**Calculated Debye temperature and lattice parameter a of crystals of the Cu3Au type**

For 8 crystals of the Cu3Au type, the Debye temperature and lattice parameter a were calculated with PW91 using GPAW 26.7.0 and are given below.

\begin{tabular}{lrr}
\hline
crystal & elastic Debye temperature (K) & a (Å) \\
\hline
ScAl3 & 593.43 & 4.1082 \\
LiAl3 & 547.59 & 4.0362 \\
LuAl3 & 405.04 & 4.1927 \\
PtMo3 & 398.27 & 3.9657 \\
NiMo3 & 386.63 & 3.8702 \\
Al3Rh & 385.72 & 3.8824 \\
YPt3 & 270.19 & 4.1228 \\
YPb3 & 105.16 & 4.8833 \\
\hline
\end{tabular}

Values of Debye temperature extend from 105.16 K, calculated for YPb3, up to 593.43 K, calculated for ScAl3. No consistent connection is found here between Debye temperature and lattice parameter a. Crystals that contain aluminium, 4 in number, average 482.94 K in Debye temperature, while the remaining crystals average 290.06 K.